Computed values of shear modulus, transverse speed of sound, Poisson's ratio and formation energy, crystals that contain chlorine

The table below lists 16 crystals that contain chlorine with their shear modulus, transverse speed of sound, Poisson's ratio and formation energy. All values were calculated with SevenNet-0 in SevenNet 0.13.0.

```
crystal                     shear modulus (GPa)  transverse speed of sound (km/s)  Poisson's ratio  formation energy (eV/atom)
Cs4TiGeCl12 (R-3m)                         2.62                               0.9            0.369                      −1.723
RbKHfCl6 (F-43m)                           3.93                               1.1            0.326                      −2.063
Cs3Mg3Br7Cl2 (C2/m)                        7.17                               1.4            0.305                      −1.825
Cs2Sn2BrCl5 (I4/mmm)                       6.72                               1.4            0.352                      −1.504
Cs2CdPbBr3Cl3 (Pmmm)                       8.72                               1.4            0.343                      −1.481
Cs2CdPbBrCl5 (Pmmm)                        8.67                               1.5            0.340                      −1.545
Na2Hf3Cl8 (R-3m)                          16.36                               1.9            0.319                      −1.506
CsGaCl3 (cubic perovskite)                13.72                               2.0            0.283                      −1.471
LuScPCl (R3m)                             23.74                               2.0            0.245                      −1.547
SrCl2 (fluorite)                          15.32                               2.3            0.319                      −2.579
Y4BrCl3O4 (I4mm)                          21.60                               2.3            0.195                      −3.077
Sr2SiN2Cl2 (C2/m)                         16.27                               2.3            0.322                      −1.386
Na3LiH8Cl4O4 (C2/m)                       10.45                               2.4            0.277                      −1.398
NaLi3H8Cl4O4 (C2/m)                       10.76                               2.5            0.305                      −1.408
NaCl (rock salt)                          13.86                               2.6            0.271                      −1.875
Ca2ClF3 (R3m)                             22.72                               2.9            0.298                      −3.521
```

Sr2SiN2Cl2 has the highest formation energy of all entries (−1.386 eV/atom), while Ca2ClF3 has the lowest (−3.521 eV/atom). In this table, the Poisson's ratio and the formation energy show no clear relation. Keep in mind that calculations like these don't show whether all of these crystals can actually be made. Some of them exist only on paper.